### Computed band gaps for crystals that contain mercury

These are calculated values, not measured ones: band gaps for 9 crystals that contain mercury, computed with HSE06 using the unnamed code. The crystal structures were relaxed with PBEsol beforehand, and these calculations use those geometries. The mean atomic mass column needs no calculation, since it is fixed by the formula.

```
crystal       structure  mean atomic mass (u)  band gap (eV)
HgTe           P6_3/mmc                   164          0.000
Hg3SnS4            Cmmm                   106          0.000
HgSe           P6_3/mmc                   140          0.000
Cd4Hg2Te3Se3       P3m1                   123          0.190
Hg3SeS2              Cc                   124          0.207
HgS            P6_3/mmc                   116          0.408
ZnHgSeS             R3m                    94          1.254
Ba2CrHgS4        P4/mmm                    82          1.591
Ga2HgSe2           C2/m                   100          1.793
```

The band gap and the mean atomic mass tend to move in opposite directions in this table. An exception to this is Hg3SeS2 compared with Hg3SnS4. Its band gap is larger (0.207 eV against 0.000 eV), and still its mean atomic mass (124 u) is higher than that of Hg3SnS4 (106 u).